**How crystals of space group Pmc2_1 compare: minimum optical phonon frequency and volume per atom**

Here are 15 crystals of space group Pmc2_1 with their minimum optical phonon frequency and volume per atom. None of these numbers were measured. They come from PBEsol calculations run in VASP 6.6.1.

| crystal | min. optical phonon at Γ (cm⁻¹) | volume per atom (Å³) |
|---|---|---|
| AlBN2 | 251.3 | 8.05 |
| FePtB2 | 90.2 | 9.09 |
| TiCo2MoSi2 | 151.1 | 12.38 |
| AlBAsN | 93.4 | 12.38 |
| AlNi2As | 115.2 | 13.02 |
| ZnInNO | 70.0 | 13.79 |
| Al2PN | 130.2 | 14.72 |
| ZrIr2MoSi2 | 88.6 | 14.85 |
| AlGaPN | 102.0 | 15.05 |
| GaNi2Bi | 57.5 | 15.87 |
| GaInAsN | 63.0 | 18.48 |
| Si3Ge | 72.5 | 20.61 |
| AlGaAsP | 68.8 | 21.49 |
| ZnCdSeS | 35.8 | 23.45 |
| Na2SrCdSb2 | 44.6 | 28.77 |

Na2SrCdSb2 has the largest volume per atom in the table, at 28.77 Å³. AlBN2 has the smallest, at 8.05 Å³. Crystals with a higher minimum optical phonon frequency mostly have a smaller volume per atom. The rule is not strict, though. The tendency does not hold for Al2PN and FePtB2. With 130.2 cm⁻¹ against 90.2 cm⁻¹, Al2PN has the higher minimum optical phonon frequency, but with 14.72 Å³ against 9.09 Å³, its volume per atom is larger. On average, the volume per atom is 9.84 Å³ for the 3 crystals that contain boron, and 17.71 Å³ for the others.